**Calculated density of states near the Fermi level and work function of films that contain titanium**

Density of states near the Fermi level and work function, calculated with LDA in VASP 6.6.1, for 8 films that contain titanium. Values are below. Note on geometry. Relaxed earlier with PBEsol, a different method.

```
crystal             crystal structure                     film  DOS within 0.2 eV of the Fermi level (states/eV per atom)  work function (eV)
TiMo(010)                           –   9 Å, Ti at the surface                                                        1.1                4.86
Ti2Co3Pt3(111)                      –   8 Å, Pt at the surface                                                        1.1                5.64
TiTaRu2(100)                     Pmma                    4.4 Å                                                        0.7                4.65
Ti2Cr2BiSb3(10-10)                  –  14 Å, Bi at the surface                                                        0.6                4.79
Zr2Ti3Si10(001)                     –  11 Å, Zr at the surface                                                        0.5                3.56
TiN(110)                    rock salt                   10.4 Å                                                        0.5                3.52
Ti2VCN2(010)                     Immm                    8.3 Å                                                        0.4                3.73
Ti2CN(110)                     P4/mmm                   10.6 Å                                                        0.3                3.81
```

Largest value of work function is for Ti2Co3Pt3(111) (5.64 eV). Smallest is for TiN(110) (3.52 eV). Where the density of states near the Fermi level is higher, the work function is mostly larger as well. Not all pairs follow. For TiN(110), density of states near the Fermi level is 0.5 states/eV per atom and work function is 3.52 eV. For Ti2CN(110), density of states near the Fermi level is 0.3 states/eV per atom and work function is 3.81 eV. So the higher density of states near the Fermi level comes with the smaller work function here. Split the table. The 3 crystals that contain nitrogen have a mean work function of 3.69 eV. The remaining ones have 4.70 eV.